Below are the density and mean nearest-neighbour distance of 9 crystals of space group C2/m. These were computed, not measured. We used PET-OMAD-S as run in UPET. Unlike the other columns, the mean atomic mass was not computed. It was derived from the formula.

| crystal | density (g/cm³) | mean nearest-neighbour distance (Å) | mean atomic mass (u) |
|---|---|---|---|
| Li3Al2Bi2 | 5.1 | 2.807 | 70.39 |
| WSe3 | 7.9 | 2.466 | 105.19 |
| Zr3Ti2C5 | 6.1 | 2.217 | 42.95 |
| Ta3CN2 | 15.1 | 2.145 | 97.15 |
| Sr4ScNbO8 | 5.1 | 2.123 | 44.02 |
| In2O3 | 7.0 | 2.089 | 55.53 |
| K2MoO4 | 3.1 | 2.026 | 34.02 |
| NbO2 | 5.2 | 1.928 | 41.63 |
| CaV2O6 | 3.0 | 1.772 | 26.44 |

We saw a tendency in the table. Where the mean atomic mass was higher, the mean nearest-neighbour distance was mostly larger too. An exception appeared with In2O3. Its mean atomic mass of 55.53 u exceeded the 42.95 u of Zr3Ti2C5. Its mean nearest-neighbour distance of 2.089 Å was nonetheless smaller than that of Zr3Ti2C5, which was 2.217 Å. Of all the crystals, Li3Al2Bi2 reached the largest mean nearest-neighbour distance: 2.807 Å. CaV2O6 had the smallest mean nearest-neighbour distance: 1.772 Å.